# Values of ionisation energy, electron affinity and minimum direct gap across films that contain indium

The table below holds the ionisation energy, electron affinity and minimum direct gap of 14 films that contain indium, obtained from HSE06 calculations performed in VASP. Before the calculations, each crystal structure was relaxed with r2SCAN.

| crystal | crystal structure | film | ionisation energy (eV) | electron affinity (eV) | minimum direct gap (eV) |
|---|---|---|---|---|---|
| YScInN3(010) | Imm2 | 9.4 Å | 4.37 | 2.0 | 2.6 |
| Sc2AlIn3N6(010) | C2/m | 14.4 Å | 4.33 | 3.1 | 1.2 |
| GaInP2(11-20) | P3m1 | 4.0 Å | 6.10 | 3.5 | 2.7 |
| In5Sb3As2(11-20) | R3m | 4.5 Å | 5.30 | 3.5 | 2.0 |
| GaIn3Te2Se2(100) | C2 | 4.1 Å | 5.72 | 3.6 | 2.3 |
| GaIn2Sb2As(11-20) | P3m1 | 8.8 Å | 5.05 | 3.7 | 1.4 |
| Ga2In3Sb2As3(11-20) | R3m | 8.6 Å | 5.13 | 3.7 | 1.4 |
| In2AsP(11-20) | R3m | 8.4 Å | 5.44 | 3.7 | 1.7 |
| In3SbP2(010) | Imm2 | 12.9 Å | 4.96 | 3.8 | 1.1 |
| InSb(11-20) | wurtzite | 6.9 Å | 5.29 | 4.0 | 1.7 |
| In2AsN(100) | Pmn2_1 | 7.8 Å | 5.58 | 4.1 | 1.5 |
| In3Sb2As(010) | Imm2 | 20.3 Å | 4.92 | 4.2 | 0.7 |
| GaIn2Sb3(100) | Imm2 | 6.8 Å | 4.97 | 4.2 | 1.2 |
| InN(10-10) | wurtzite | 12.3 Å | 5.67 | 4.8 | 0.9 |

GaInP2(11-20) has the largest minimum direct gap in the table at 2.7 eV, while In3Sb2As(010) has the smallest at 0.7 eV. A larger minimum direct gap mostly goes with a smaller electron affinity. In2AsP(11-20) departs from this trend: its minimum direct gap of 1.7 eV exceeds the 1.2 eV of Sc2AlIn3N6(010), yet its electron affinity of 3.7 eV is larger than the 3.1 eV of Sc2AlIn3N6(010).